Computed values of minimum direct gap and lattice parameter a for crystals of space group I4/mmm

VASP 6.6.1 calculations with rev-vdW-DF2 provided the minimum direct gap and lattice parameter a of the 11 crystals of space group I4/mmm in the table.

```
crystal  minimum direct gap (eV)  a (Å)
InCl                        1.59  4.360
PbF4                        1.98  4.337
Sc2SeO2                     1.99  3.610
CaC2                        2.30  3.834
Ba2SnO4                     2.98  4.175
SnF4                        3.26  4.124
LiI                         4.09  4.087
LiBr                        4.67  3.739
Ca2SiO4                     5.13  3.577
LiCl                        5.70  3.492
LiF                         7.11  2.748
```

The minimum direct gap ranges from 1.59 eV for InCl to 7.11 eV for LiF. The table shows a tendency for the minimum direct gap and the lattice parameter a to vary in opposite directions. SnF4 departs from this tendency: its minimum direct gap is larger than that of Sc2SeO2 (3.26 eV against 1.99 eV), yet its lattice parameter a is larger (4.124 Å against 3.610 Å).